Consider 8 point defects in crystals that contain oxygen. For each of them, gap between filled and empty levels and maximum atomic spin moment were calculated with HSE06, using VASP, and the results are collected in the table. These values were computed on structures relaxed beforehand with PBEsol.

| crystal | crystal structure | defect | gap between filled and empty levels (eV) | max. spin moment of an atom (μB) |
|---|---|---|---|---|
| SrTiO3 | cubic perovskite | 12.5% Gd | 0.000 | 6.69 |
| ZrTiO4 | Pmc2_1 | Ti vacancy, cell of 23 atoms | 2.026 | 0.93 |
| GeO2 | P3_121 | 16.7% N | 2.967 | 0.62 |
| BeO | P4_2/mnm | Be vacancy, cell of 31 atoms | 0.000 | 0.44 |
| SiO2 | rutile | 12.5% F | 0.127 | 0.37 |
| SiCO4 | P2_1 | B-doped, cell of 24 atoms | 0.574 | 0.36 |
| BaNiO3 | P6_3mc | Ag-doped, cell of 30 atoms | 0.938 | 0.26 |
| Ba2H3NO6 | P-62m | Na-doped, cell of 24 atoms | 0.000 | 0.18 |

The maximum atomic spin moment ranges from 0.18 μB for Na-doped Ba2H3NO6 up to 6.69 μB for SrTiO3 with 12.5% Gd. No clear connection between gap between filled and empty levels and maximum atomic spin moment can be read from these values.